The table below lists the substitution energy, change in volume per atom, density of states near the Fermi level and distance to the site's neighbours of 10 bismuth-doped crystals that contain selenium, all calculated with PBE+D3(BJ) in VASP 6.6.1.

| crystal | crystal structure | defect | substitution energy (eV) | change in volume (%) | DOS within 0.4 eV of the Fermi level (states/eV per atom) | mean distance to neighbours (Å) |
|---|---|---|---|---|---|---|
| TiMoSe4 | P-6m2 | Bi-doped, cell of 24 atoms | 4.110 | 5.4 | 0.56 | 2.79 |
| NbWTe2Se2 | P3m1 | Bi-doped, cell of 24 atoms | 3.326 | 3.8 | 0.38 | 2.91 |
| TaSn2Se6 | P-3m1 | Bi-doped, cell of 36 atoms | 1.011 | 0.8 | 0.32 | 2.81 |
| TaSe2 | P6_3/mmc | Bi-doped, cell of 36 atoms | 1.704 | 0.6 | 0.55 | 2.96 |
| ZrSnTeSe3 | P3m1 | Bi-doped, cell of 24 atoms | 0.795 | 1.5 | 0.26 | 2.86 |
| TiSnSe4 | P2/m | Bi-doped, cell of 24 atoms | 0.352 | 1.2 | 0.34 | 2.86 |
| NbW3Se8 | Pmm2 | Bi-doped, cell of 24 atoms | 4.322 | 4.9 | 0.45 | 2.77 |
| Pt4Te3Se5 | P3m1 | Bi-doped, cell of 36 atoms | 0.243 | 0.5 | 0.35 | 2.74 |
| Ta2TeSe3 | P3m1 | Bi-doped, cell of 36 atoms | 1.725 | 0.6 | 0.59 | 2.93 |
| VMoSe4 | P-6m2 | Bi-doped, cell of 24 atoms | 4.943 | 4.8 | 0.55 | 2.77 |

The substitution energy ranges from 0.243 eV for Bi-doped Pt4Te3Se5 up to 4.943 eV for Bi-doped VMoSe4. On the whole, a higher substitution energy goes with a larger change in volume per atom in this table. Check Bi-doped Ta2TeSe3 and Bi-doped ZrSnTeSe3 for yourself. Bi-doped Ta2TeSe3 has the higher substitution energy (1.725 eV, against 0.795 eV for Bi-doped ZrSnTeSe3), yet its change in volume per atom (0.6 %) is smaller than that of Bi-doped ZrSnTeSe3 (1.5 %). We consider neutral defects only, with energies given for atoms exchanged with the pure elements.